### Mean nearest-neighbour distances of crystals of space group Cmmm

The following table gives the mean nearest-neighbour distances for 7 crystals of space group Cmmm. The values are results of PBE calculations run in VASP 6.6.1. Mean atomic masses are also listed. They follow from the formula of each crystal rather than from the calculations.

```
crystal     mean atomic mass (u)  mean nearest-neighbour distance (Å)
NbAl                        59.9                                2.821
NbWMo2                     117.2                                2.732
CaMgAl8Co2                  33.2                                2.524
Hf3NbN4                     85.6                                2.238
CoNiF4                      32.3                                2.025
TaAsO4                      53.3                                2.020
W3N8                        60.3                                1.967
```

Of all crystals listed, NbAl shows the largest mean nearest-neighbour distance (2.821 Å). At the other end of the range stands W3N8, with 1.967 Å. The mean nearest-neighbour distance and the mean atomic mass do not appear to be related in any systematic way for these crystals.